# Comparing films with (001) faces by surface energy and mean nearest-neighbour distance

The table below lists the surface energy and mean nearest-neighbour distance of 10 films with (001) faces, all calculated with MACE-MPA-0 in MACE.

| crystal | crystal structure | film | surface energy (J/m²) | mean nearest-neighbour distance (Å) |
|---|---|---|---|---|
| NaSbO2(001) | C2/c | 8.7 Å | 0.375 | 2.0615 |
| BaSn(001) | Cmcm | 14.2 Å | 0.465 | 3.2916 |
| PdAs2(001) | Pa-3 | 6.0 Å | 0.642 | 2.4593 |
| TiO2(001) | Pbcn | 4.9 Å | 0.662 | 1.8173 |
| SiO2(001) | rutile | 5.3 Å | 0.681 | 1.6883 |
| NiO(001) | rock salt | 8.4 Å | 1.492 | 2.1180 |
| HfTiO4(001) | C2/m | 14.4 Å | 1.598 | 1.9372 |
| W2MoSi6(001) | C222 | 6.6 Å | 1.787 | 2.5603 |
| TiC(001) | rock salt | 10.8 Å | 2.154 | 2.1147 |
| Ni2Cu3(001) | C2/m | 5.3 Å | 2.228 | 2.4228 |

In this table, the mean nearest-neighbour distance does not rise or fall in any consistent way with the surface energy. No crystal in the table has a mean nearest-neighbour distance above that of BaSn(001), which comes to 3.2916 Å, and none falls below that of SiO2(001), at 1.6883 Å.